# Table of elastic constant C12 and minimum optical phonon frequency for crystals that contain molybdenum

Below are the elastic constant C12 and minimum optical phonon frequency of 10 crystals that contain molybdenum. These were computed, not measured. We used PBEsol as run in the unnamed plane-wave code.

```json
[
  {"crystal": "Ti3MoN4", "structure": "P-6m2", "C12 (GPa)": 214, "min. optical phonon at Γ (cm⁻¹)": 231.6},
  {"crystal": "AlCo2Mo", "structure": "P4/mmm", "C12 (GPa)": 109, "min. optical phonon at Γ (cm⁻¹)": 178.9},
  {"crystal": "VMo7", "structure": "P4/mmm", "C12 (GPa)": 218, "min. optical phonon at Γ (cm⁻¹)": 153.3},
  {"crystal": "AlMo3", "structure": "Cu3Au type", "C12 (GPa)": 238, "min. optical phonon at Γ (cm⁻¹)": 152.6},
  {"crystal": "TiNbMoC2", "structure": "R3m", "C12 (GPa)": 101, "min. optical phonon at Γ (cm⁻¹)": 152.2},
  {"crystal": "TiMoSi", "structure": "P3m1", "C12 (GPa)": 126, "min. optical phonon at Γ (cm⁻¹)": 146.6},
  {"crystal": "Ti3Al2Mo", "structure": "P-3m1", "C12 (GPa)": 114, "min. optical phonon at Γ (cm⁻¹)": 141.1},
  {"crystal": "TiMoGe", "structure": "P3m1", "C12 (GPa)": 123, "min. optical phonon at Γ (cm⁻¹)": 139.2},
  {"crystal": "WMoN2", "structure": "R3", "C12 (GPa)": 241, "min. optical phonon at Γ (cm⁻¹)": 129.3},
  {"crystal": "WMoN2", "structure": "P3m1", "C12 (GPa)": 207, "min. optical phonon at Γ (cm⁻¹)": 93.3}
]
```

In these crystals, the elastic constant C12 did not follow the minimum optical phonon frequency in any clear way. The minimum optical phonon frequency was almost equal for AlMo3 (152.6 cm⁻¹) and TiNbMoC2 (152.2 cm⁻¹). The elastic constant C12 was not: 238 GPa and 101 GPa.

The highest elastic constant C12 belonged to WMoN2 (R3). It came to 241 GPa. The lowest belonged to TiNbMoC2, at 101 GPa. The 3 crystals that contain nitrogen had a mean elastic constant C12 of 221 GPa. The others averaged 147 GPa.